# Crystals of the WC type that contain carbon and their lattice parameter a and density

This table covers 8 crystals of the WC type that contain carbon. For each, it gives the lattice parameter a and density. We calculated them with MACE-MPA-0 in MACE 0.3.16.

```
crystal	a (Å)	density (g/cm³)
SnC	3.28	7.753
GeC	3.10	6.005
NbC	3.06	7.409
TaC	3.05	13.808
TiC	3.01	4.649
MoC	2.88	8.720
WC	2.87	15.889
VC	2.86	5.536
```

The lattice parameter a and the density appear unrelated in this table. The lattice parameter a of NbC (3.06 Å) is close to that of TaC (3.05 Å). The density is not. It is 7.409 g/cm³ for NbC and 13.808 g/cm³ for TaC.